## A table of gap between filled and empty levels and maximum shift of a host atom for point defects in crystals that contain oxygen

The table below lists the gap between filled and empty levels and maximum shift of a host atom of 8 point defects in crystals that contain oxygen, all calculated with PBEsol in SIESTA.

| crystal | crystal structure | defect | gap between filled and empty levels (eV) | max. shift of a host atom (Å) |
|---|---|---|---|---|
| Ba2ZrHfO6 | P4/mmm | Hf-on-Zr antisite, cell of 40 atoms | 3.238 | 0.01 |
| TaNbO5 | C2/m | Nb-on-Ta antisite, cell of 28 atoms | 1.550 | 0.03 |
| WMoO6 | P4mm | Mo-on-W antisite, cell of 32 atoms | 0.020 | 0.01 |
| WO3 | ReO3 type | W vacancy, cell of 31 atoms | 0.000 | 0.02 |
| BaZrO3 | cubic perovskite | Ba vacancy, cell of 39 atoms | 0.000 | 0.13 |
| LiAlW2O8 | P2 | W interstitial, cell of 25 atoms | 0.000 | 2.71 |
| SiSn3O8 | R-3 | H interstitial, cell of 25 atoms | 0.000 | 0.22 |
| LiO | P-62m | Li vacancy (site 1 of 2), cell of 35 atoms | 0.000 | 0.17 |

The gap between filled and empty levels and the maximum shift of a host atom mostly pull in opposite directions here: a larger gap between filled and empty levels usually comes with a smaller maximum shift of a host atom. Not every crystal fits, though. The Nb-on-Ta antisite in TaNbO5 has a larger gap between filled and empty levels than the Mo-on-W antisite in WMoO6 (1.550 eV against 0.020 eV), yet a larger maximum shift of a host atom (0.03 Å against 0.01 Å). Taking the 3 crystals that contain tungsten on their own, their maximum shift of a host atom averages 0.91 Å. For the remaining crystals the mean is 0.11 Å.